Single layers: band gap, ionisation energy and electron affinity

Here we list 9 single layers together with their band gap, ionisation energy and electron affinity. The values are results of LDA calculations that we run in GPAW with local orbitals. We take the structures from an earlier relaxation with rev-vdW-DF2.

| crystal | band gap (eV) | ionisation energy (eV) | electron affinity (eV) |
|---|---|---|---|
| BaSn2PbF8 | 4.4 | 6.19 | 1.8 |
| CdSiCl6 | 3.6 | 7.48 | 3.8 |
| SiC | 2.4 | 5.12 | 2.8 |
| GaTe | 1.4 | 5.25 | 3.8 |
| PbSe | 1.2 | 4.68 | 3.5 |
| CoIrCl6 | 1.0 | 6.15 | 5.2 |
| B3P2N | 0.8 | 4.52 | 3.7 |
| BSb | 0.4 | 4.65 | 4.3 |
| Ag2ReCl6 | 0.4 | 6.33 | 6.0 |

Most crystals that have a larger electron affinity show a smaller band gap. The tendency does not hold for CdSiCl6 and PbSe. With 3.8 eV against 3.5 eV, CdSiCl6 has the larger electron affinity, yet its band gap (3.6 eV) is larger than that of PbSe (1.2 eV).